**A table of maximum atomic spin moment and gap between filled and empty levels for point defects in crystals that contain silicon**

For this exercise we took 11 point defects in crystals that contain silicon and calculated their maximum atomic spin moment and gap between filled and empty levels with HSEsol, using the unnamed plane-wave code. The results are in the table. As a first step, done beforehand, the crystal structures had been relaxed with r2SCAN.

| crystal | crystal structure | defect | max. spin moment of an atom (μB) | gap between filled and empty levels (eV) |
|---|---|---|---|---|
| Si3N4 | P6_3/m | N vacancy (site 2 of 2), cell of 41 atoms | 0.05 | 0.0 |
| Si5GeN8 | I-4 | 10% In | 0.10 | 0.0 |
| Ti2SiGeO8 | Immm | Ti vacancy, cell of 35 atoms | 0.71 | 0.0 |
| ZrHfSi2O8 | I-4m2 | Si vacancy (site 2 of 2), cell of 35 atoms | 0.87 | 0.3 |
| Si4SnC5 | I-4m2 | C vacancy (site 1 of 3), cell of 49 atoms | 0.07 | 0.4 |
| TiSiC2 | Cm | P-doped, cell of 40 atoms | 0.11 | 0.6 |
| SiGeSnN4 | P2_1/m | 16.7% B | 0.46 | 1.0 |
| ScInSi2O7 | C2 | In interstitial, cell of 34 atoms | 0.07 | 1.1 |
| BeSiN2 | Pna2_1 | Bi-doped, cell of 64 atoms | 0.20 | 1.4 |
| YScSi2O7 | C2 | Al-doped, cell of 33 atoms | 0.62 | 1.6 |
| Si2GeO6 | C2 | Cu interstitial, cell of 37 atoms | 0.25 | 1.9 |

The largest maximum atomic spin moment in the table belonged to the Si vacancy in ZrHfSi2O8, with 0.87 μB, and the smallest to the N vacancy in Si3N4, with 0.05 μB. In this set of crystals, the maximum atomic spin moment told us little about the gap between filled and empty levels. We saw no clear pattern between them. Averaged over the 5 crystals that contain oxygen, the maximum atomic spin moment was 0.50 μB. Averaged over the others, it was 0.17 μB.